### Calculated minimum direct gap, longitudinal speed of sound and Poisson's ratio of crystals that contain carbon

We calculated the minimum direct gap, longitudinal speed of sound and Poisson's ratio of 9 crystals that contain carbon with r2SCAN, using the unnamed code, and the results are given below.

| crystal | minimum direct gap (eV) | longitudinal speed of sound (km/s) | Poisson's ratio |
|---|---|---|---|
| RbSeCF3 (P2_1/c) | 4.3 | 2.3 | 0.349 |
| SiC7 (P3m1) | 3.8 | 15.5 | 0.119 |
| SiSnC2 (P3m1) | 2.6 | 7.9 | 0.208 |
| Sn2CO6 (C2) | 2.4 | 3.2 | 0.261 |
| Mg2C (antifluorite) | 2.0 | 9.3 | 0.153 |
| SnC7 (P-43m) | 1.6 | 10.3 | 0.206 |
| SiC (C2/m) | 1.2 | 11.8 | 0.172 |
| Na2PdC2 (P-3m1) | 1.1 | 4.9 | 0.310 |
| Si10GeC (Cm) | 0.2 | 8.6 | 0.209 |

RbSeCF3 had the highest Poisson's ratio, 0.349, and SiC7 the lowest, 0.119. A higher Poisson's ratio tended to go with a lower longitudinal speed of sound. A counterexample was SnC7 compared with Mg2C. Its Poisson's ratio of 0.206 exceeded the 0.153 of Mg2C, but its longitudinal speed of sound of 10.3 km/s was higher than the 9.3 km/s of Mg2C.